Transverse speed of sound, minimum optical phonon frequency and shear modulus of crystals of two elements

The table lists the transverse speed of sound, minimum optical phonon frequency and shear modulus of 14 crystals of two elements, calculated with PBEsol in VASP 6.6.1.

```
crystal  structure  transverse speed of sound (km/s)  min. optical phonon at Γ (cm⁻¹)  shear modulus (GPa)
Ti3Co       P4/mmm                              3.11                            152.8                 56.5
AlNi          C2/m                              3.61                            151.2                 77.8
HfAl2       P6/mmm                              2.97                            144.7                 65.5
NbSi2       P6_422                              5.11                            141.9                149.8
CoCu3         Cmmm                              2.74                            121.6                 70.5
V3Pd2       I4/mmm                              2.63                            103.2                 61.8
La2S3        P-3m1                              2.11                             80.0                 21.8
RhTe2         Pa-3                              2.53                             65.8                 57.4
BaSi2       P4_132                              2.85                             53.5                 35.2
Cu5W        P6_322                              2.13                             50.2                 51.4
Zr3Hf        P-6m2                              2.08                             45.5                 36.4
MnZn2       P4/mmm                              2.49                             42.0                 39.7
HgP2      P4_32_12                              2.25                             31.2                 32.6
CdTe        P6_222                              1.62                             16.1                 17.3
```

The minimum optical phonon frequency and the transverse speed of sound tend to increase together: crystals with a higher minimum optical phonon frequency mostly have a higher transverse speed of sound. This does not hold for La2S3 and MnZn2: La2S3 has the higher minimum optical phonon frequency of the two, 80.0 cm⁻¹ compared with 42.0 cm⁻¹, while its transverse speed of sound of 2.11 km/s is lower than the 2.49 km/s of MnZn2. Ti3Co and NbSi2 also deviate from the trend: Ti3Co has the higher minimum optical phonon frequency (152.8 cm⁻¹ against 141.9 cm⁻¹), but its transverse speed of sound is lower (3.11 km/s against 5.11 km/s). Although HfAl2 and NbSi2 are close in minimum optical phonon frequency, at 144.7 cm⁻¹ and 141.9 cm⁻¹, their transverse speed of sound values of 2.97 km/s and 5.11 km/s are clearly different. The highest minimum optical phonon frequency in the table is that of Ti3Co, 152.8 cm⁻¹, and the lowest is that of CdTe, 16.1 cm⁻¹.